Table of formation energy and mean nearest-neighbour distance for crystals that contain titanium

All values of formation energy and mean nearest-neighbour distance in this table come from optB88-vdW calculations performed with VASP on 14 crystals that contain titanium.

```
crystal     structure  formation energy (eV/atom)  mean nearest-neighbour distance (Å)
TiTaW2           Pmmm                      −0.033                                 2.76
Ti2Co3Pt3        R-3m                      −0.577                                 2.67
TiIr3      Cu3Au type                      −0.746                                 2.75
HfTi2N3        I4/mmm                      −1.946                                 2.11
TiZn        CsCl type                      −0.202                                 2.71
Ti2Co3Ir3        R-3m                      −0.500                                 2.63
Ti3Cu      Cu3Au type                       0.002                                 2.80
TiAlNi2       Heusler                      −0.644                                 2.55
ZrTiSi4          F222                      −0.429                                 2.61
TiNbRu2       Heusler                      −0.454                                 2.71
ZrTi2N3        I4/mmm                      −1.908                                 2.11
TiFe        CsCl type                      −0.497                                 2.55
HfTiSi4          F222                      −0.405                                 2.60
Ti3Sn        P6_3/mmc                      −0.286                                 2.90
```

Moving to entries with a larger mean nearest-neighbour distance, one usually finds that the formation energy is higher as well. Compared with HfTiSi4, TiIr3 has a larger mean nearest-neighbour distance (2.75 Å vs. 2.60 Å) and still a lower formation energy (−0.746 eV/atom vs. −0.405 eV/atom), contrary to the trend.